For 13 crystals that contain arsenic, effective hole mass and effective electron mass were calculated with CP2K 2026.2 at the PBE+D4 level, and the results are collected below. All structures come from an earlier relaxation with PBE. Only the mean atomic mass does not come from the calculations, since it follows directly from the formula.

| crystal | structure | hole mass (mₑ) | mean atomic mass (u) | electron mass (mₑ) |
|---|---|---|---|---|
| Al5Ga4In3As12 | P1 | 0.1 | 69.1 | 0.04 |
| AgAuAs2O6 | C2/c | 2.8 | 55.1 | 0.86 |
| AlGa5As6 | R3 | 0.1 | 68.8 | 0.03 |
| B4SbAs2P | Pmm2 | 0.3 | 43.2 | 0.30 |
| Ga2InAsP2 | Imm2 | 0.1 | 65.2 | 0.04 |
| Al3AsP2 | P3m1 | 0.4 | 36.3 | 0.35 |
| Al4SbAs2P | Pmm2 | 0.4 | 51.3 | 0.24 |
| Al2InAs2P | Imm2 | 0.2 | 58.3 | 0.09 |
| GaAlAs2 | P3m1 | 0.1 | 61.6 | 0.05 |
| Ga3As2P | Imm2 | 0.1 | 65.0 | 0.04 |
| Al3As2P | C222 | 0.3 | 43.6 | 0.38 |
| Al5Sb2As3 | Imm2 | 0.3 | 60.3 | 0.35 |
| Al5GaAs6 | Pmm2 | 0.2 | 54.5 | 0.10 |

Looking across the table, effective electron mass and effective hole mass tend to rise together, although the trend is not strict. The trend does not hold for Al3As2P and Al4SbAs2P. Although Al3As2P has the larger effective electron mass (0.38 mₑ against 0.24 mₑ), its effective hole mass is smaller: 0.3 mₑ against 0.4 mₑ. For the rest of the table the mean effective electron mass is 0.37 mₑ, whereas the 6 crystals that contain gallium average 0.05 mₑ.